# Bulk modulus, density and Young's modulus of crystals of three elements

The numbers in this table are calculated, not measured: bulk modulus, density and Young's modulus for 11 crystals of three elements, from EAM runs in LAMMPS.

| crystal | bulk modulus (GPa) | density (g/cm³) | Young's modulus (GPa) |
|---|---|---|---|
| Al5CoNi4 (P4/m) | 166.02 | 6.23 | 203.94 |
| Fe9CoPd2 (P4/mmm) | 181.07 | 8.88 | 188.59 |
| FeNi5Pt2 (P4/mmm) | 202.29 | 13.34 | 173.51 |
| Co6PdPt (P4/mmm) | 186.22 | 11.27 | 156.11 |
| CoNiPt (I4mm) | 192.52 | 14.40 | 154.25 |
| FeCo2Ni (I4/mmm) | 161.76 | 8.62 | 151.08 |
| CoNi2Pt2 (Imm2) | 197.52 | 15.18 | 150.44 |
| FeCo2Pd (C2/m) | 181.62 | 9.57 | 140.07 |
| FePt2Mo (P4/mmm) | 200.69 | 15.76 | 134.88 |
| Fe11NiPt4 (Pmmm) | 161.35 | 12.69 | 94.77 |
| TiCuAg2 (P3m1) | 107.74 | 8.31 | 90.84 |

On the whole, crystals with a higher density also have a higher bulk modulus, though not every pair follows this. Fe11NiPt4 and Fe9CoPd2 don't fit this. The density of Fe11NiPt4 is higher (12.69 g/cm³ vs. 8.88 g/cm³), but its bulk modulus of 161.35 GPa is lower than the 181.07 GPa of Fe9CoPd2. Mean density: 13.77 g/cm³ for the 6 crystals that contain platinum, 8.32 g/cm³ for all others. The density runs from 6.23 g/cm³ for Al5CoNi4 up to 15.76 g/cm³ for FePt2Mo.